**Computed density of states near the Fermi level and maximum atomic spin moment across crystals that contain ruthenium**

The table lists the density of states near the Fermi level and maximum atomic spin moment of 15 crystals that contain ruthenium, calculated with PBE in FLEUR. A prior relaxation with PBEsol provided the crystal structures for these calculations.

```
crystal      structure  DOS within 0.2 eV of the Fermi level (states/eV per atom)  max. spin moment of an atom (μB)
CoNiRu            I4mm                                                        1.4                              0.93
Co3Ni3Ru2         P4mm                                                        1.5                              1.21
CoRu3             Immm                                                        1.4                              0.99
Co2Ir2Ru        I4/mmm                                                        1.1                              1.58
CoRhRu            I4mm                                                        1.3                              0.83
Ba2TaRuO6       P4/mmm                                                        0.3                              0.66
Fe6Ru             C2/m                                                        1.0                              2.35
Co5Ru3            P3m1                                                        1.0                              1.69
Mn3Ru3Sn2         P4mm                                                        1.0                              2.80
CuAgRhRu         F-43m                                                        1.4                              0.77
CoIr2Ru3          C2/m                                                        1.0                              0.69
Ru4SiGe          P-6m2                                                        1.4                              0.34
CoRu2        CdI2 type                                                        1.4                              1.02
HgRu4Pb          P-6m2                                                        1.2                              0.85
Co2Ni2Pt3Ru       P4mm                                                        1.2                              1.87
```

No clear tendency links the density of states near the Fermi level of these crystals to their maximum atomic spin moment. The maximum atomic spin moment ranges from 0.34 μB for Ru4SiGe to 2.80 μB for Mn3Ru3Sn2.